### Calculated minimum direct gaps of crystals that contain arsenic

The following table gathers calculated minimum direct gaps for 10 crystals that contain arsenic. The calculations were performed in GPAW 26.7.0 at the RPBE level. Before these calculations, the structures were relaxed using PBE. It should be borne in mind that the mean atomic mass follows from the formula rather than from the calculations.

| crystal | minimum direct gap (eV) | mean atomic mass (u) |
|---|---|---|
| GaInAsP (R3m) | 0.3 | 72.6 |
| Li2TaAsO6 (R-3) | 3.1 | 36.6 |
| Ga3SbAsP (Imm2) | 0.2 | 72.8 |
| Ga2In4AsP5 (Pm) | 0.5 | 69.0 |
| GaAsO4 (P3_121) | 3.3 | 34.8 |
| Ga2AsP (Pmc2_1) | 1.0 | 61.3 |
| CsAsF6 (R-3) | 5.2 | 40.2 |
| AlIn3As4 (P-43m) | 0.2 | 83.9 |
| Ga3AsP2 (Imm2) | 1.2 | 57.7 |
| Ca3SbAs (Pmm2) | 0.9 | 63.4 |

In most cases, the crystal with the larger minimum direct gap of a given pair is the one with the lower mean atomic mass. Compare CsAsF6 with Li2TaAsO6. With 5.2 eV against 3.1 eV, CsAsF6 has a larger minimum direct gap, yet its mean atomic mass of 40.2 u is higher than the 36.6 u of Li2TaAsO6. For the other crystals the mean minimum direct gap is 2.5 eV, while for the 5 that contain phosphorus it is 0.6 eV.